Using PBE in VASP, we computed the volume per atom and density of 13 crystals of space group P4/mmm that contain hydrogen. The table summarizes what came out. Do not count the mean atomic mass among the computed results. It is fixed by the formula.

| crystal | volume per atom (Å³) | mean atomic mass (u) | density (g/cm³) |
|---|---|---|---|
| Bi3H2 | 29.34 | 125.8 | 7.1 |
| ScHBr2 | 27.37 | 51.4 | 3.1 |
| CsTlH2 | 23.21 | 84.8 | 6.1 |
| SmHf2H | 19.60 | 127.1 | 10.8 |
| Cs2B4H | 18.12 | 44.3 | 4.1 |
| Na2H3 | 17.74 | 9.8 | 0.9 |
| CaOsH | 15.65 | 77.1 | 8.2 |
| Zr2H3 | 14.89 | 37.1 | 4.1 |
| MgRh2H2 | 13.98 | 46.4 | 5.5 |
| ZrH6 | 13.79 | 13.9 | 1.7 |
| Li2H | 11.23 | 5.0 | 0.7 |
| Ta2H3 | 10.11 | 73.0 | 12.0 |
| BeH2 | 5.35 | 3.7 | 1.1 |

Sorting by mean atomic mass and by volume per atom gives broadly similar orders, since crystals with a higher mean atomic mass tend to have a larger volume per atom. A counterexample: Ta2H3 (mean atomic mass 73.0 u, volume per atom 10.11 Å³) and Na2H3 (mean atomic mass 9.8 u, volume per atom 17.74 Å³). The mean atomic mass of Ta2H3 is higher, yet its volume per atom is smaller. Bi3H2 and SmHf2H are close in mean atomic mass, at 125.8 u and 127.1 u, while their volume per atom differs noticeably: 29.34 Å³ for Bi3H2, 19.60 Å³ for SmHf2H.